Using rev-vdW-DF2 as implemented in VASP, we computed the maximum atomic spin moment and gap between filled and empty levels of 6 point defects in crystals that contain manganese, and the table shows them side by side.

| crystal | crystal structure | defect | max. spin moment of an atom (μB) | gap between filled and empty levels (eV) |
|---|---|---|---|---|
| MnH2O2 | C2/m | O vacancy, cell of 29 atoms | 4.5 | 1.175 |
| MnC2S2N2 | P-1 | S vacancy, cell of 27 atoms | 4.3 | 0.876 |
| MnPS3 | C2/m | V-doped, cell of 30 atoms | 4.2 | 0.812 |
| MnBi2Te4 | R-3m | Te vacancy (3-fold site), +3% biaxial strain in the (0001) plane, cell of 27 atoms | 4.2 | 0.208 |
| MnBi2Te2S2 | R3m | 12.5% Sn | 4.1 | 0.000 |
| MnNiP2S6 | C2 | Mn-on-P antisite, cell of 30 atoms | 3.9 | 0.000 |

Sorting the table by maximum atomic spin moment reveals a broad trend: crystals with a larger maximum atomic spin moment mostly have a larger gap between filled and empty levels too. Across the table, maximum atomic spin moments run from 3.9 μB for the Mn-on-P antisite in MnNiP2S6 to 4.5 μB for the O vacancy in MnH2O2.